Electron affinity and minimum direct gap of single layers

Here I have collected electron affinity and minimum direct gap for 18 single layers. All values were calculated with PBE0@PBE, using GPAW 26.7.0. All structures had first been relaxed using PBE+D3(BJ).

| crystal | electron affinity (eV) | minimum direct gap (eV) |
|---|---|---|
| AlOF | 1.40 | 8.2 |
| LiIO4 | 4.76 | 5.8 |
| PtO2 | 4.63 | 4.5 |
| BiI3 | 3.38 | 4.2 |
| IO3 | 5.48 | 4.2 |
| MgPb3I8 | 2.95 | 4.1 |
| AuBr | 2.68 | 3.6 |
| ZrS2 | 4.52 | 3.5 |
| InS | 3.88 | 3.5 |
| AgSbBr4 | 3.98 | 3.5 |
| SiGeP2 | 3.27 | 3.2 |
| GaSBr | 4.31 | 3.1 |
| Ge2AsP | 3.20 | 2.9 |
| GeSnS4 | 4.98 | 2.6 |
| Bi2Te3 | 3.86 | 2.4 |
| ZrHfSe4 | 4.43 | 1.9 |
| Sb2Te3 | 3.54 | 1.8 |
| As2Te3 | 3.66 | 1.8 |

In this table I see no clear relation between electron affinity and minimum direct gap. The electron affinity is largest for IO3, with 5.48 eV, and smallest for AlOF, with 1.40 eV.